I ran LDA calculations in GPAW for 18 crystals of two elements, and the table gives the resulting densities of states near the Fermi level. The crystal structures had been relaxed with rev-vdW-DF2 before these calculations. Note that the mean atomic mass column comes from the chemical formula, not from the calculations.

| crystal | mean atomic mass (u) | DOS within 0.2 eV of the Fermi level (states/eV per atom) |
|---|---|---|
| Si6O (P-31m) | 26 | 0.353 |
| ReTe2 (R3m) | 147 | 0.835 |
| Ge6O (P-31m) | 65 | 0.501 |
| CrS2 (I-42d) | 39 | 0.554 |
| WS2 (P6_3mc) | 83 | 0.352 |
| FeSe (Pnma) | 67 | 0.872 |
| CuO (P4/nmm) | 40 | 0.489 |
| VS2 (P6_3/mmc) | 38 | 1.030 |
| Bi2Te (P4/nmm) | 182 | 0.627 |
| P2Te (P4/nmm) | 63 | 0.373 |
| NbS2 (R3m) | 52 | 0.927 |
| CuBr2 (CdI2 type) | 74 | 1.260 |
| GeSe2 (P6_3/mmc) | 77 | 0.527 |
| GaTe (P6_3/mmc) | 99 | 0.018 |
| GeSe (NiAs type) | 76 | 0.144 |
| GeS (NiAs type) | 52 | 0.138 |
| VS2 (P6_3mc) | 38 | 0.726 |
| SnTe (Pnma) | 123 | 0.027 |

At the upper end of the density of states near the Fermi level values is CuBr2 with 1.260 states/eV per atom. At the lower end is GaTe with 0.018 states/eV per atom. The density of states near the Fermi level and the mean atomic mass vary largely independently of each other in these data.